8 crystals of space group P-3m1 with their formation energy and Drude plasma energy, calculated with PBE in Quantum ESPRESSO 7.5. Unlike the other columns, mean atomic mass follows directly from the formula.

```
crystal,formation energy (eV/atom),Drude plasma energy (eV),mean atomic mass (u)
Al3RhRu2,-0.81,5.6,64.33
Be2AlNi3,-0.46,6.5,36.85
Al3NiRu2,-0.69,4.9,56.96
Al3Co2Rh,-0.71,4.1,50.29
Al3Ru,-0.21,6.9,45.50
Al3Cu,-0.04,9.2,36.12
Al3Co,-0.13,6.0,34.97
Sc2AlRu3,-0.54,4.5,70.02
```

Where Drude plasma energy is higher, formation energy is mostly higher as well. Against the trend, Al3RhRu2 has a higher Drude plasma energy than Sc2AlRu3, 5.6 eV against 4.5 eV, while its formation energy of -0.81 eV/atom is lower than the -0.54 eV/atom of Sc2AlRu3. Drude plasma energy is highest for Al3Cu (9.2 eV) and lowest for Al3Co2Rh (4.1 eV).